**Product of resistivity and mean free path, formation energy, lattice parameter a and Drude plasma energy of crystals of the CsCl type**

For 9 crystals of the CsCl type, the product of resistivity and mean free path, formation energy, lattice parameter a and Drude plasma energy were calculated with PW91. The calculations were run in VASP, and the results are collected in the table below.

```
crystal	resistivity × mean free path (×10⁻¹⁶ Ω m²)	formation energy (eV/atom)	a (Å)	Drude plasma energy (eV)
TaV	3.90	0.0236	3.17	8.076
TaNb	4.09	0.0013	3.32	8.864
AlRu	5.64	-0.6603	3.01	7.676
GaRu	5.82	-0.2607	3.03	7.317
TaMo	6.89	-0.1837	3.23	7.898
TaSi	6.99	-0.0439	3.16	6.491
TiRu	15.13	-0.7590	3.08	4.772
RuSi	16.37	-0.5824	2.94	5.753
AlCo	17.05	-0.6327	2.85	3.992
```

The lattice parameter a ranges from 2.85 Å for AlCo to 3.32 Å for TaNb. In general, the lattice parameter a rises with the Drude plasma energy, though not in every case.

The tendency does not hold for AlRu and TaSi. Of the two, AlRu has the higher Drude plasma energy, at 7.676 eV compared with 6.491 eV. Its lattice parameter a, however, is smaller: 3.01 Å compared with 3.16 Å. Averaged over the 4 crystals that contain tantalum, the lattice parameter a is 3.22 Å. The remaining crystals average 2.98 Å.